For 9 crystals that contain oxygen we calculated the bulk modulus, maximum zone-centre phonon frequency without LO shift and transverse speed of sound with PET-OMat-S in UPET. The values are set out in the following table.

\begin{tabular}{lrrrr}
\hline
crystal & structure & bulk modulus (GPa) & max. phonon at Γ, no LO shift (cm⁻¹) & transverse speed of sound (km/s) \\
\hline
HfV2WO8 & P2 & 152.03 & 854 & 2.8 \\
Al2CO & P-4m2 & 150.03 & 786 & 5.8 \\
Hf2TiNbO8 & C2/m & 210.86 & 772 & 3.6 \\
Ir3RuO8 & Cmmm & 266.90 & 729 & 3.1 \\
YGaIn2O6 & P-6m2 & 141.13 & 653 & 2.8 \\
Hg2Re2O7 & Fd-3m & 172.93 & 639 & 2.9 \\
BeCd3O4 & I-42m & 113.04 & 610 & 2.3 \\
CaRh2O6 & P-31m & 90.11 & 589 & 2.9 \\
CdBi2O6 & P-31m & 89.12 & 534 & 2.1 \\
\hline
\end{tabular}

A higher maximum zone-centre phonon frequency without LO shift tends to go with a higher bulk modulus, although not in every case. This does not hold for every pair. HfV2WO8 has the higher maximum zone-centre phonon frequency without LO shift (854 cm⁻¹ against 729 cm⁻¹ for Ir3RuO8), yet its bulk modulus is lower: 152.03 GPa against 266.90 GPa.